Maximum zone-centre phonon frequency without LO shift and lattice parameter a: results for crystals of space group I-42d

Calculations with HSE06 in the unnamed plane-wave code gave maximum zone-centre phonon frequency without LO shift and lattice parameter a for 6 crystals of space group I-42d, as tabulated below.

| crystal | max. phonon at Γ, no LO shift (cm⁻¹) | a (Å) |
|---|---|---|
| AlCuS2 | 443.4 | 5.3407 |
| ZnGeP2 | 402.1 | 5.4743 |
| CuInS2 | 327.4 | 5.5511 |
| MgGeAs2 | 294.6 | 5.9668 |
| ZnGeAs2 | 278.6 | 5.7003 |
| ZnGeSb2 | 233.3 | 6.1385 |

Maximum zone-centre phonon frequency without LO shift is highest for AlCuS2 (443.4 cm⁻¹) and lowest for ZnGeSb2 (233.3 cm⁻¹). Crystals with a higher maximum zone-centre phonon frequency without LO shift mostly have a smaller lattice parameter a. An exception: MgGeAs2 has a maximum zone-centre phonon frequency without LO shift of 294.6 cm⁻¹ against 278.6 cm⁻¹ for ZnGeAs2, so the higher value, but a lattice parameter a of 5.9668 Å against 5.7003 Å, which is larger.